The table below lists the lattice parameter a, maximum zone-centre phonon frequency without LO shift and band gap of 8 crystals of space group R-3m that contain sulfur, calculated with LDA in GPAW 26.7.0.

| crystal | a (Å) | max. phonon at Γ, no LO shift (cm⁻¹) | band gap (eV) |
|---|---|---|---|
| NaTiS2 | 3.4407 | 402.2 | 0.00 |
| PbSnS2 | 4.0715 | 232.3 | 0.00 |
| BaSnS2 | 4.2536 | 235.9 | 1.15 |
| CsBiS2 | 4.1003 | 253.8 | 1.17 |
| NaScS2 | 3.6794 | 345.1 | 1.42 |
| NaInS2 | 3.7576 | 291.8 | 1.70 |
| NaYS2 | 3.8939 | 278.4 | 2.01 |
| LiAlS2 | 3.4455 | 474.1 | 2.39 |

The largest lattice parameter a in the table belongs to BaSnS2, with 4.2536 Å. At the other end of the range lies NaTiS2, with 3.4407 Å. An inverse relation between maximum zone-centre phonon frequency without LO shift and lattice parameter a is apparent. Crystals whose maximum zone-centre phonon frequency without LO shift is higher generally have a smaller lattice parameter a, though not in every case. One departure from the trend concerns BaSnS2 and PbSnS2. With 235.9 cm⁻¹ against 232.3 cm⁻¹, BaSnS2 has the higher maximum zone-centre phonon frequency without LO shift, but its lattice parameter a (4.2536 Å) is larger than that of PbSnS2 (4.0715 Å). Crystals that contain sodium, 4 in number, show a mean lattice parameter a of 3.6929 Å, while the others show 3.9677 Å.